Surface energy and mean nearest-neighbour distance of films with (0001) faces

The table below lists surface energy and mean nearest-neighbour distance for 9 films with (0001) faces. These are calculated values, obtained with MEAM using LAMMPS.

<table>
<tr><th>crystal</th><th>crystal structure</th><th>film</th><th>surface energy (J/m²)</th><th>mean nearest-neighbour distance (Å)</th></tr>
<tr><td>Rh(0001)</td><td>hcp</td><td>8.7 Å</td><td>2.529</td><td>2.682</td></tr>
<tr><td>Pb(0001)</td><td>hcp</td><td>17.9 Å</td><td>0.354</td><td>3.443</td></tr>
<tr><td>Cu(0001)</td><td>hcp</td><td>10.3 Å</td><td>1.152</td><td>2.521</td></tr>
<tr><td>Ti(0001)</td><td>P6/mmm</td><td>10.4 Å</td><td>2.183</td><td>2.747</td></tr>
<tr><td>FeCo2(0001)</td><td>CdI2 type</td><td>18.5 Å</td><td>1.907</td><td>2.494</td></tr>
<tr><td>Al(0001)</td><td>hcp</td><td>11.7 Å</td><td>0.548</td><td>2.833</td></tr>
<tr><td>TiPd3(0001)</td><td>P6_3/mmc</td><td>4.5 Å</td><td>2.015</td><td>2.734</td></tr>
<tr><td>Li(0001)</td><td>hcp</td><td>10.2 Å</td><td>0.369</td><td>3.016</td></tr>
<tr><td>Ag(0001)</td><td>hcp</td><td>9.4 Å</td><td>0.824</td><td>2.838</td></tr>
</table>

At the top end of the surface energy column sits Rh(0001) with 2.529 J/m². At the bottom end sits Pb(0001) with 0.354 J/m². On the whole, the surface energy goes down as the mean nearest-neighbour distance goes up: where the mean nearest-neighbour distance is larger, the surface energy is usually lower. Ti(0001) goes against this. Its mean nearest-neighbour distance is larger than that of Cu(0001) (2.747 Å against 2.521 Å), yet its surface energy is higher (2.183 J/m² against 1.152 J/m²).